### Computed densities of states near the Fermi level for crystals of space group I4/mmm

This table gives calculated densities of states near the Fermi level for 11 crystals of space group I4/mmm. The calculations used PBEsol and were run in SIESTA 5.4.2. The crystal structures were relaxed beforehand with PBE. As a quantity determined by the formula, the mean atomic mass is not among the calculated results.

```
crystal,DOS within 0.2 eV of the Fermi level (states/eV per atom),mean atomic mass (u)
BaMnPb2,0.804,152
SrMnPb2,0.758,139
CaMnPb2,0.784,127
RuMo4,0.848,97
LuRu2Si2,0.503,87
Ta2MoC3,0.373,82
BaNi2As2,0.782,81
HfNi2Si2,0.535,70
LaMn2Si2,0.617,61
Zr3Nb2C5,0.302,52
HfTi2C3,0.145,52
```

Among these crystals, RuMo4 shows the highest density of states near the Fermi level (0.848 states/eV per atom), while HfTi2C3 shows the lowest (0.145 states/eV per atom). A higher density of states near the Fermi level tends to go with a higher mean atomic mass, although the relation is not strict. The tendency does not hold for LaMn2Si2 and Ta2MoC3: LaMn2Si2 has the higher density of states near the Fermi level of the two, 0.617 states/eV per atom against 0.373 states/eV per atom, but its mean atomic mass, 61 u, is lower than that of Ta2MoC3, 82 u. Along CaMnPb2 0.784 states/eV per atom, SrMnPb2 0.758 states/eV per atom, BaMnPb2 0.804 states/eV per atom, where a single element is exchanged for the one below it in the periodic table, the density of states near the Fermi level follows no uniform direction. For the 3 crystals that contain carbon, the mean density of states near the Fermi level comes to 0.273 states/eV per atom, whereas the other crystals average 0.704 states/eV per atom. The mean atomic mass of CaMnPb2 is 127 u, that of BaNi2As2 is 81 u, even though their density of states near the Fermi level is nearly identical (0.784 states/eV per atom and 0.782 states/eV per atom).